Calculated net spin moment per atom, mean nearest-neighbour distance, formation energy and density for crystals of space group P6/mmm

Here you find calculated net spin moment per atom, mean nearest-neighbour distance, formation energy and density for 7 crystals of space group P6/mmm. The method is PBE, and the program is VASP.

| crystal | net moment per atom (μB) | mean nearest-neighbour distance (Å) | formation energy (eV/atom) | density (g/cm³) |
|---|---|---|---|---|
| PrRu3C2 | 0.30 | 2.272 | -0.119 | 10.2 |
| ScNi5 | 0.25 | 2.447 | -0.287 | 7.3 |
| HfAl2Co3 | 0.10 | 2.452 | -0.362 | 8.3 |
| CoCu2Ag | 0.43 | 2.521 | 0.541 | 7.5 |
| SrGdCu10 | 0.60 | 2.597 | -0.118 | 7.7 |
| FePdSn2 | 0.57 | 2.719 | -0.188 | 8.4 |
| YV6Sn6 | 0.00 | 2.811 | -0.228 | 7.6 |

SrGdCu10 has the largest net spin moment per atom in the table, with 0.60 μB. YV6Sn6 has the smallest net spin moment per atom, with 0.00 μB. Compare the formation energy and net spin moment per atom columns. Mostly, where the formation energy is higher, the net spin moment per atom is larger too. The trend is not strict. For PrRu3C2 the formation energy is -0.119 eV/atom, for FePdSn2 it is -0.188 eV/atom. So PrRu3C2 has the higher formation energy. But the net spin moment per atom of PrRu3C2 (0.30 μB) is smaller than that of FePdSn2 (0.57 μB). Similar formation energy does not mean similar net spin moment per atom. PrRu3C2 has -0.119 eV/atom and SrGdCu10 has -0.118 eV/atom. But the net spin moment per atom is 0.30 μB for PrRu3C2 and 0.60 μB for SrGdCu10.